Calculations with r2SCAN in VASP 6.6.1 give the surface energy, band gap and electron affinity of the 8 films that contain cadmium shown in the table.

| crystal | crystal structure | film | surface energy (J/m²) | band gap (eV) | electron affinity (eV) |
|---|---|---|---|---|---|
| BaCdSbF(100) | P4/nmm | 9.1 Å | 0.56 | 1.06 | 2.2 |
| MgCd2Te2Se(010) | Cm | 4.5 Å | 0.28 | 2.71 | 3.3 |
| CdPbSe2(10-10) | P6_3mc | 7.3 Å | 0.16 | 1.80 | 3.7 |
| BeCdSn2P4(100) | I-4 | 8.5 Å | 0.89 | 1.07 | 3.9 |
| Cd3Hg2Se2S3(11-20) | R3m | 4.3 Å | 0.27 | 1.93 | 3.9 |
| CdHgSeS(11-20) | R3m | 4.2 Å | 0.24 | 1.84 | 4.0 |
| Cd4HgS5(11-20) | R3m | 8.3 Å | 0.40 | 1.79 | 4.3 |
| ZnCdO2(110) | P4/mmm | 9.0 Å | 0.56 | 0.26 | 4.4 |

The surface energy broadly runs against the band gap: crystals whose band gap is larger mostly have a lower surface energy. Although the band gap of MgCd2Te2Se(010) is larger than that of CdPbSe2(10-10) (2.71 eV against 1.80 eV), its surface energy is higher (0.28 J/m² against 0.16 J/m²). The surface energy averages 0.24 J/m² among the 4 crystals that contain selenium and 0.60 J/m² among the rest. The band gap of BaCdSbF(100) (1.06 eV) is close to that of BeCdSn2P4(100) (1.07 eV), while the surface energy is 0.56 J/m² and 0.89 J/m² respectively.